Results for films with (110) faces: surface energy, mean nearest-neighbour distance and work function

For 17 films with (110) faces, the surface energy, mean nearest-neighbour distance and work function were calculated with PBE in GPAW. The results are given below.

\begin{tabular}{lrrrrr}
\hline
crystal & crystal structure & film & surface energy (J/m²) & mean nearest-neighbour distance (Å) & work function (eV) \\
\hline
CuPt(110) & P4/mmm & 3.9 Å & 1.784 & 2.64 & 5.29 \\
GaAlAs2(110) & P4/mmm & 8.0 Å & 0.441 & 2.63 & 4.87 \\
GaCo(110) & CsCl type & 16.3 Å & 1.380 & 2.47 & 4.82 \\
V(110) & bcc & 10.6 Å & 2.385 & 2.52 & 4.76 \\
FeNi(110) & P4/nmm & 7.0 Å & 2.301 & 2.46 & 4.49 \\
InTe(110) & rock salt & 6.7 Å & 0.314 & 3.08 & 4.46 \\
PbSe(110) & rock salt & 6.6 Å & 0.504 & 3.02 & 4.40 \\
InAu(110) & P4/mmm & 8.0 Å & 0.332 & 2.98 & 4.40 \\
Ga2Au(110) & antifluorite & 8.8 Å & 0.651 & 2.69 & 4.36 \\
WSi2(110) & I4/mmm & 6.9 Å & 2.249 & 2.54 & 4.33 \\
TiNbSi4(110) & F222 & 8.4 Å & 2.346 & 2.51 & 4.19 \\
NbP(110) & I4\_1md & 7.1 Å & 2.186 & 2.47 & 3.95 \\
ZrMoSi(110) & Fmmm & 4.4 Å & 1.930 & 2.56 & 3.75 \\
YMg(110) & CsCl type & 8.1 Å & 0.949 & 3.24 & 3.56 \\
ScAg(110) & CsCl type & 7.3 Å & 1.131 & 2.90 & 3.52 \\
Hf2TaNbC4(110) & P4/mmm & 4.6 Å & 1.739 & 2.20 & 3.25 \\
KNaAu2(110) & P4/mmm & 8.0 Å & 0.215 & 3.12 & 3.21 \\
\hline
\end{tabular}

Across the table, CuPt(110) is at the top end of the work function range with 5.29 eV, and KNaAu2(110) is at the bottom end with 3.21 eV. The work function and the mean nearest-neighbour distance show no clear relation in this table. Hf2TaNbC4(110) and KNaAu2(110) have nearly the same work function (3.25 eV and 3.21 eV) but clearly different mean nearest-neighbour distance (2.20 Å and 3.12 Å).